Crystals of space group Imm2, calculated shear modulus and transverse speed of sound

Below are shear modulus and transverse speed of sound of 12 crystals of space group Imm2. All values come from SevenNet-l3i5 calculations in SevenNet 0.13.0.

```
crystal,shear modulus (GPa),transverse speed of sound (km/s)
Ca3Al2GaSb,17.86,2.4
Co3Pd,58.87,2.5
Co3Ni,68.18,2.7
AlGaCu2O4,62.34,3.4
TaPd3Rh5,57.49,2.1
Ga2In3As5,24.91,2.2
Si3GeC2,71.64,4.4
AlB2P3,70.74,5.0
Zr2NbCN2,122.37,4.1
CdHg4S5,14.22,1.5
CdHg4Se5,12.67,1.3
CdHg4Te5,12.06,1.3
```

Of the crystals listed, Zr2NbCN2 has the highest shear modulus (122.37 GPa) and CdHg4Te5 the lowest shear modulus (12.06 GPa). Crystals with a higher transverse speed of sound mostly have a higher shear modulus.

An exception: the transverse speed of sound of Ca3Al2GaSb is higher than that of TaPd3Rh5 (2.4 km/s against 2.1 km/s), whereas its shear modulus is lower (17.86 GPa against 57.49 GPa). Separating the 3 crystals that contain cadmium gives a mean shear modulus of 12.98 GPa for them and 61.60 GPa for the rest.